We calculate the maximum atomic spin moments of 9 crystals of four elements with rSCAN in VASP 6.6.1, and the table below gives the results. The crystal structures come from an earlier relaxation with PBE+D3(BJ). We add the mean atomic mass from the formula. It is not a result of the calculations.

| crystal | max. spin moment of an atom (μB) | mean atomic mass (u) |
|---|---|---|
| Hf2VTe3Se3 (P3m1) | 1.580 | 114 |
| ReWSe3S (P3m1) | 0.842 | 107 |
| ReWSeS3 (P3m1) | 0.678 | 91 |
| Ti2VTe3Se3 (P3m1) | 1.416 | 85 |
| ReMoSeS3 (P3m1) | 0.671 | 76 |
| VTeBrCl (Imm2) | 2.012 | 73 |
| VReSeS3 (P3m1) | 0.819 | 69 |
| VMo3Se4S4 (P3m1) | 0.985 | 65 |
| HfV4Se5S5 (P3m1) | 1.278 | 62 |

We find no clear link between mean atomic mass and maximum atomic spin moment here. ReMoSeS3 gives the smallest maximum atomic spin moment we find in this table, 0.671 μB, while VTeBrCl gives the largest maximum atomic spin moment, 2.012 μB. The results say nothing about whether all of these crystals can be made. Some of them exist only on paper.